Calculated volume per atom, transverse speed of sound, Young's modulus and longitudinal speed of sound of crystals that contain copper

For 11 crystals that contain copper, the volume per atom, transverse speed of sound, Young's modulus and longitudinal speed of sound were calculated with SevenNet-l3i5. The calculations were run in SevenNet, and the results are collected in the table below.

```json
[
  {"crystal": "Co2NiCu", "structure": "P2/m", "volume per atom (Å³)": 11.160, "transverse speed of sound (km/s)": 2.951, "Young's modulus (GPa)": 207, "longitudinal speed of sound (km/s)": 5.827},
  {"crystal": "Co4NiCu2Pt", "structure": "P2/m", "volume per atom (Å³)": 11.874, "transverse speed of sound (km/s)": 2.578, "Young's modulus (GPa)": 193, "longitudinal speed of sound (km/s)": 5.281},
  {"crystal": "CoCuAgIr", "structure": "P3m1", "volume per atom (Å³)": 13.962, "transverse speed of sound (km/s)": 2.221, "Young's modulus (GPa)": 166, "longitudinal speed of sound (km/s)": 4.528},
  {"crystal": "Al2GaInCu4O8", "structure": "C2/m", "volume per atom (Å³)": 11.459, "transverse speed of sound (km/s)": 3.214, "Young's modulus (GPa)": 155, "longitudinal speed of sound (km/s)": 6.439},
  {"crystal": "Al2Co2Cu", "structure": "I4/mmm", "volume per atom (Å³)": 12.388, "transverse speed of sound (km/s)": 2.864, "Young's modulus (GPa)": 140, "longitudinal speed of sound (km/s)": 6.061},
  {"crystal": "ScGaCu2O4", "structure": "P-6m2", "volume per atom (Å³)": 12.190, "transverse speed of sound (km/s)": 2.997, "Young's modulus (GPa)": 127, "longitudinal speed of sound (km/s)": 6.297},
  {"crystal": "Sc3AlCu2O8", "structure": "R-3m", "volume per atom (Å³)": 11.536, "transverse speed of sound (km/s)": 3.176, "Young's modulus (GPa)": 117, "longitudinal speed of sound (km/s)": 6.574},
  {"crystal": "Hf2CuPt", "structure": "P4/mmm", "volume per atom (Å³)": 17.773, "transverse speed of sound (km/s)": 1.475, "Young's modulus (GPa)": 88, "longitudinal speed of sound (km/s)": 3.656},
  {"crystal": "Cu3Ag2", "structure": "R-3m", "volume per atom (Å³)": 14.448, "transverse speed of sound (km/s)": 1.812, "Young's modulus (GPa)": 84, "longitudinal speed of sound (km/s)": 4.081},
  {"crystal": "GaCuS2", "structure": "P3m1", "volume per atom (Å³)": 19.290, "transverse speed of sound (km/s)": 2.452, "Young's modulus (GPa)": 68, "longitudinal speed of sound (km/s)": 4.925},
  {"crystal": "AlCoCu", "structure": "half-Heusler", "volume per atom (Å³)": 14.188, "transverse speed of sound (km/s)": 1.728, "Young's modulus (GPa)": 50, "longitudinal speed of sound (km/s)": 5.243}
]
```

The Young's modulus ranges from 50 GPa for AlCoCu to 207 GPa for Co2NiCu. The table shows a tendency for the volume per atom to decrease as the Young's modulus increases.

The tendency does not hold for CoCuAgIr and Sc3AlCu2O8: CoCuAgIr has the higher Young's modulus, 166 GPa against 117 GPa, but a larger volume per atom, 13.962 Å³ against 11.536 Å³. Averaged over the 5 crystals that contain cobalt, the Young's modulus is 151 GPa. The remaining crystals average 106 GPa. The calculations leave open whether all of these crystals can be made. Some exist only on paper.